## Table of defect formation energy and maximum shift of a host atom: point defects in crystals that contain carbon

This table holds the defect formation energy and maximum shift of a host atom of 11 point defects in crystals that contain carbon. All values were computed in UPET at the PET-OMat-S level.

| crystal | crystal structure | defect | defect formation energy (eV) | max. shift of a host atom (Å) |
|---|---|---|---|---|
| CrMoC2 | P-3m1 | Cr vacancy, cell of 35 atoms | 4.32 | 0.084 |
| ZrNb2CN2 | I4/mmm | Zr vacancy, cell of 29 atoms | 4.08 | 0.105 |
| ZrHf4CN4 | R3m | N vacancy (site 1 of 4), cell of 29 atoms | 3.42 | 0.077 |
| Ge7C | R3m | C vacancy, −1.6% biaxial strain in the (111) plane, cell of 31 atoms | 2.05 | 0.204 |
| Ca2Si3C | R32 | Ca vacancy (next to 4 C, 6 Ca and 10 Si), cell of 23 atoms | 1.28 | 0.188 |
| Hf2Ta3C5 | C2/m | C vacancy (next to 3 Hf and 3 Ta), cell of 29 atoms | 0.88 | 0.103 |
| LaLuCO | R3m | C vacancy, cell of 27 atoms | 0.43 | 0.174 |
| Ti2Ta2NbVC6 | Amm2 | C vacancy (site 3 of 6), cell of 23 atoms | 0.40 | 0.084 |
| NbC | I4/mmm | C vacancy, +1.6% biaxial strain in the (001) plane, cell of 31 atoms | −0.14 | 0.115 |
| Si2GeC | P3m1 | Si-on-Ge antisite (site 1 of 2), cell of 32 atoms | −0.32 | 0.063 |
| GeC | – | C-on-Ge antisite, sheet, cell of 32 atoms | −0.35 | 0.348 |

Of the crystals in the table, the Cr vacancy in CrMoC2 has the highest defect formation energy, 4.32 eV, and the C-on-Ge antisite in GeC the lowest, −0.35 eV. Knowing the defect formation energy of a crystal in this set says little about its maximum shift of a host atom.

For these energies, the defects are taken as neutral and the atoms are exchanged with the pure elements.